**Calculated net spin moment per atom, density of states near the Fermi level and degree of spin polarisation near the Fermi level for a set of crystals that contain oxygen**

The table lists 10 crystals that contain oxygen. For each, the net spin moment per atom, density of states near the Fermi level and degree of spin polarisation near the Fermi level come from rSCAN calculations run in VASP. The crystal structures had been relaxed with PBE before these calculations.

| crystal | net moment per atom (μB) | DOS within 0.2 eV of the Fermi level (states/eV per atom) | degree of spin polarisation (%) |
|---|---|---|---|
| CaRuO3 (cubic perovskite) | 0.414 | 0.2 | 67.0 |
| Ba2TiVO6 (P4/mmm) | 0.100 | 0.2 | 100.0 |
| NbFePb2O6 (Amm2) | 0.493 | 0.1 | 53.3 |
| La2AlFeO6 (P4/mmm) | 0.467 | 0.1 | 44.1 |
| LaCrSbO (P4/nmm) | 0.977 | 0.5 | 64.1 |
| LaMnSbO (P4/nmm) | 1.079 | 0.4 | 43.2 |
| SrRuO3 (I4/mcm) | 0.409 | 0.3 | 79.0 |
| La2VMnO6 (P4/mmm) | 0.600 | 0.3 | 99.9 |
| Sc2AlRuO6 (R3) | 0.100 | 0.5 | 100.0 |
| LaFe2SbO6 (R3) | 0.684 | 0.5 | 29.4 |

For Ba2TiVO6 and La2VMnO6, the degree of spin polarisation near the Fermi level hardly differs (100.0 %, 99.9 %), while the net spin moment per atom does (0.100 μB, 0.600 μB). As a tendency, a higher degree of spin polarisation near the Fermi level goes with a smaller net spin moment per atom. An exception is LaCrSbO: its degree of spin polarisation near the Fermi level is higher than that of La2AlFeO6 (64.1 % against 44.1 %), yet its net spin moment per atom is larger (0.977 μB against 0.467 μB).